Comparing maximum zone-centre phonon frequency without LO shift, density, volume per atom and formation energy across crystals of space group P6_3/mcm

The table below gives the maximum zone-centre phonon frequency without LO shift, density, volume per atom and formation energy for 16 crystals of space group P6_3/mcm. All numbers come from PET-OMat-S calculations run in UPET.

| crystal | max. phonon at Γ, no LO shift (cm⁻¹) | density (g/cm³) | volume per atom (Å³) | formation energy (eV/atom) |
|---|---|---|---|---|
| Ti2V3Ge3 | 410.80 | 6.441 | 15.0 | -0.4036 |
| Nb5C6 | 678.46 | 6.646 | 12.2 | -0.0956 |
| Zr3Ti2Ge3 | 304.33 | 6.674 | 18.3 | -0.8067 |
| Zr3C2N | 637.58 | 6.768 | 12.7 | -1.1067 |
| Mn5Ga3 | 315.99 | 7.166 | 14.0 | -0.0286 |
| Nb5As6 | 257.99 | 7.240 | 19.1 | -0.3579 |
| Mn5Sn3 | 260.94 | 7.619 | 17.2 | 0.1699 |
| La5Pb3Cl | 193.36 | 7.813 | 31.9 | -0.9551 |
| La5Pb3C | 421.17 | 7.827 | 31.3 | -0.5417 |
| La5Pb3Br | 153.80 | 7.898 | 32.6 | -0.8848 |
| Ta5P6 | 405.85 | 9.821 | 16.8 | -0.5478 |
| Hf3Ti2Ge3 | 318.82 | 9.924 | 17.8 | -0.7362 |
| Th5Sn3 | 147.10 | 10.066 | 31.3 | -0.4816 |
| Hf3Ga3Mo2 | 256.70 | 11.006 | 17.7 | -0.3929 |
| Ta5C6 | 732.43 | 12.323 | 12.0 | -0.2338 |
| W5Ge3 | 300.88 | 15.084 | 15.6 | 0.3279 |

In most cases, a larger volume per atom goes with a lower maximum zone-centre phonon frequency without LO shift. One exception can be seen when La5Pb3C is compared with W5Ge3. La5Pb3C has the larger volume per atom, 31.3 Å³ against 15.6 Å³. But its maximum zone-centre phonon frequency without LO shift is higher, 421.17 cm⁻¹ against 300.88 cm⁻¹. Ta5C6 has a maximum zone-centre phonon frequency without LO shift of 732.43 cm⁻¹. This is the highest maximum zone-centre phonon frequency without LO shift in the table. Th5Sn3 has the lowest maximum zone-centre phonon frequency without LO shift, at 147.10 cm⁻¹. A mean maximum zone-centre phonon frequency without LO shift of 617.41 cm⁻¹ is found for the 4 crystals that contain carbon. The remaining crystals give a mean of 277.21 cm⁻¹.